Listed below are mean nearest-neighbour distance, density and formation energy of 10 crystals of space group P4/mmm. Every value was calculated with LDA using SIESTA 5.4.2.

| crystal | mean nearest-neighbour distance (Å) | density (g/cm³) | formation energy (eV/atom) |
|---|---|---|---|
| BaHf2PbO6 | 2.215 | 9.6 | −3.40 |
| ZrInN2 | 2.291 | 7.9 | −1.12 |
| BaPdO2 | 2.201 | 7.6 | −1.99 |
| SrPdO2 | 2.153 | 7.0 | −2.05 |
| K2TaSbO6 | 2.136 | 6.4 | −2.47 |
| CaPdO2 | 2.111 | 6.1 | −2.04 |
| Nb3Al5 | 2.758 | 5.5 | −0.32 |
| ZnAl | 2.619 | 5.1 | 0.12 |
| MgZn3P2S | 2.456 | 4.2 | −0.08 |
| CaMg2AsN | 2.324 | 3.6 | −1.14 |

The formation energy is highest for ZnAl (0.12 eV/atom) and lowest for BaHf2PbO6 (−3.40 eV/atom). On the whole, the crystals with a higher formation energy are also those with a larger mean nearest-neighbour distance, with some exceptions. CaPdO2 runs against this: its formation energy is higher than that of BaHf2PbO6 (−2.04 eV/atom against −3.40 eV/atom), yet its mean nearest-neighbour distance, 2.111 Å, is smaller than the 2.215 Å of BaHf2PbO6. In the series CaPdO2 −2.04 eV/atom, SrPdO2 −2.05 eV/atom, BaPdO2 −1.99 eV/atom, one element is replaced by the next one down its group each time, and the formation energy does not change in one direction throughout. Taking the 5 crystals that contain oxygen as one group, their mean formation energy is −2.39 eV/atom, against −0.51 eV/atom for the rest. Keep in mind that volumes from LDA are usually slightly too small, so the densities are slightly too high.